Crystals that contain oxygen: effective electron masses

This brief covers 15 crystals that contain oxygen. Their effective electron masses were calculated with BLYP, run in SIESTA 5.4.2. The mean atomic mass is fixed by the formula and does not depend on the calculations.

<table>
<tr><th>crystal</th><th>electron mass (mₑ)</th><th>mean atomic mass (u)</th></tr>
<tr><td>TaNbO5 (Pmc2_1)</td><td>0.754</td><td>50.55</td></tr>
<tr><td>ZrSnPb2O6 (P4mm)</td><td>0.463</td><td>72.03</td></tr>
<tr><td>Nb2O5 (Pmmn)</td><td>0.660</td><td>37.97</td></tr>
<tr><td>Ta2O5 (Pmmn)</td><td>0.476</td><td>63.13</td></tr>
<tr><td>SrLa4PbO8 (Amm2)</td><td>1.944</td><td>69.89</td></tr>
<tr><td>HfSi2O6 (C222)</td><td>0.575</td><td>36.74</td></tr>
<tr><td>ZrHfPb2O6 (P4mm)</td><td>0.346</td><td>78.01</td></tr>
<tr><td>Hf2AlCuO6 (R3)</td><td>0.505</td><td>54.35</td></tr>
<tr><td>SrZrO3 (I4/mcm)</td><td>0.699</td><td>45.37</td></tr>
<tr><td>V2CdO6 (C2/m)</td><td>3.522</td><td>34.48</td></tr>
<tr><td>Ga4GeO8 (C2/m)</td><td>0.220</td><td>36.89</td></tr>
<tr><td>Si2GeSnO8 (P1)</td><td>0.670</td><td>31.29</td></tr>
<tr><td>Sc3BiO6 (R3)</td><td>1.415</td><td>43.98</td></tr>
<tr><td>KNaTaNbO6 (R3)</td><td>0.632</td><td>43.19</td></tr>
<tr><td>SrCaTiSnO6 (Pmmm)</td><td>0.374</td><td>39.03</td></tr>
</table>

Of all the entries, V2CdO6 has the largest effective electron mass, at 3.522 mₑ. The smallest effective electron mass, 0.220 mₑ, is found for Ga4GeO8. Sorting by effective electron mass does not bring the mean atomic mass into any clear order.